## Calculated Poisson's ratio, formation energy, elastic constant C12 and elastic constant C11 across crystals that contain aluminium

Calculations with optB86b-vdW in VASP supply the Poisson's ratio, formation energy, elastic constant C12 and elastic constant C11 of the 7 crystals that contain aluminium gathered in the following table.

| crystal | structure | Poisson's ratio | formation energy (eV/atom) | C12 (GPa) | C11 (GPa) |
|---|---|---|---|---|---|
| KNaAl2Ge2 | P4mm | 0.3415 | -0.223 | 46.1 | 50.9 |
| AlAs | zinc blende | 0.2655 | -0.492 | 52.2 | 105.1 |
| Sc4Al3Ru | Im-3m | 0.2571 | -0.513 | 80.5 | 131.8 |
| Al4PN3 | P-43m | 0.2663 | -1.082 | 117.8 | 224.1 |
| AlPt7 | Fm-3m | 0.3748 | -0.336 | 216.7 | 325.1 |
| AlRh7 | Fm-3m | 0.2657 | -0.264 | 193.3 | 390.1 |
| AlIr7 | Fm-3m | 0.2531 | -0.222 | 236.6 | 524.8 |

Of the crystals listed, AlIr7 has the highest elastic constant C11, 524.8 GPa, and KNaAl2Ge2 the lowest, 50.9 GPa. Where the elastic constant C11 is higher, the elastic constant C12 is usually higher too. Against this tendency, AlRh7 has a higher elastic constant C11 than AlPt7 (390.1 GPa against 325.1 GPa) but a lower elastic constant C12 (193.3 GPa against 216.7 GPa).